## Formation energy and transverse speed of sound of crystals that contain potassium

The table lists formation energy and transverse speed of sound for 9 crystals that contain potassium, calculated with PBE in VASP.

```
crystal,structure,formation energy (eV/atom),transverse speed of sound (km/s)
KLaTi2O6,Fm-3m,-3.01,4.55
KLaZr2O6,Fm-3m,-3.11,4.04
KLaHf2O6,Fm-3m,-3.22,3.59
K5SrCaP3,I-4m2,-0.50,2.46
RbKCl2,P4/mmm,-1.97,1.73
RbKGeF6,P3m1,-2.74,1.48
K4AgAuSb2,C2/m,-0.47,1.43
CsKSnCl6,F-43m,-1.51,1.18
K2ReBr6,Fm-3m,-1.07,1.12
```

The highest transverse speed of sound belongs to KLaTi2O6 (4.55 km/s), the lowest to K2ReBr6 (1.12 km/s). The formation energy and the transverse speed of sound tend to move in opposite directions: a higher formation energy mostly comes with a lower transverse speed of sound. Compare KLaTi2O6 and KLaHf2O6: the formation energy is higher for KLaTi2O6 (−3.01 eV/atom, against −3.22 eV/atom), but the transverse speed of sound is higher (4.55 km/s, against 3.59 km/s). The 3 crystals that contain lanthanum have a mean transverse speed of sound of 4.06 km/s, the others one of 1.57 km/s. KLaTi2O6 4.55 km/s, KLaZr2O6 4.04 km/s, KLaHf2O6 3.59 km/s: only one element changes, down the group, and the transverse speed of sound drops with each step.